### Crystals that contain aluminium and their density and maximum zone-centre phonon frequency without LO shift

For 12 crystals that contain aluminium, the table gives the density and maximum zone-centre phonon frequency without LO shift. These values come from calculations with PET-OMAD-S, carried out in UPET. The column for mean atomic mass is determined by the formula alone, not by the calculations.

| crystal | structure | density (g/cm³) | mean atomic mass (u) | max. phonon at Γ, no LO shift (cm⁻¹) |
|---|---|---|---|---|
| Al4SiC2 | R-3m | 2.70 | 23 | 833 |
| RbYAl8 | C2/m | 3.04 | 39 | 377 |
| Al3GaPN3 | P3m1 | 3.66 | 28 | 742 |
| Al4SbAs3 | R3m | 3.87 | 57 | 362 |
| SrAl2As2 | P6_3/mmc | 3.97 | 58 | 405 |
| YSc2AlN4 | Pm | 4.07 | 33 | 672 |
| Al2GaAs2N5 | R3m | 4.51 | 34 | 771 |
| AlGa4As5 | R3m | 4.96 | 68 | 362 |
| Al2In2BiAs3 | Amm2 | 5.41 | 90 | 331 |
| AlGa4SbN6 | P3m1 | 5.83 | 43 | 730 |
| Al3Cu3Ir2 | P3m1 | 9.63 | 82 | 397 |
| TaAlCoRu | P4mm | 11.24 | 92 | 379 |

No crystal in the table exceeds Al4SiC2 in maximum zone-centre phonon frequency without LO shift, which reaches 833 cm⁻¹ there, and none falls below Al2In2BiAs3, at 331 cm⁻¹. If we compare the mean atomic mass with the maximum zone-centre phonon frequency without LO shift, the one generally rises as the other falls, though not in every case. One exception is SrAl2As2 compared with RbYAl8. Although the mean atomic mass of SrAl2As2 is higher, at 58 u against 39 u, its maximum zone-centre phonon frequency without LO shift of 405 cm⁻¹ is higher than the 377 cm⁻¹ of RbYAl8. If we separate out the 4 crystals that contain nitrogen, their mean maximum zone-centre phonon frequency without LO shift is 729 cm⁻¹, against 431 cm⁻¹ for the rest.